The table lists the shear modulus, mean nearest-neighbour distance, Debye temperature and longitudinal speed of sound of 7 crystals of two elements, calculated with PET-OMat-S in UPET 0.3.1.

```
crystal	structure	shear modulus (GPa)	mean nearest-neighbour distance (Å)	elastic Debye temperature (K)	longitudinal speed of sound (km/s)
GaIn3	Cmmm	6.97	3.19	117	2.7
Ta3Ga	Pm-3n	44.79	2.68	227	4.0
CoPt	P4/nmm	90.72	2.55	336	4.6
GaFe	CsCl type	56.31	2.51	373	5.3
Co9Rh	Amm2	88.88	2.47	455	5.3
TmN	rock salt	135.95	2.41	482	5.7
Al3Rh5	Cmmm	78.96	2.58	413	5.8
```

A larger mean nearest-neighbour distance is mostly accompanied by a lower Debye temperature. Al3Rh5 deviates from this trend: its mean nearest-neighbour distance (2.58 Å) exceeds that of CoPt (2.55 Å), yet its Debye temperature (413 K) is higher than that of CoPt (336 K). The largest mean nearest-neighbour distance is found for GaIn3, the smallest mean nearest-neighbour distance for TmN.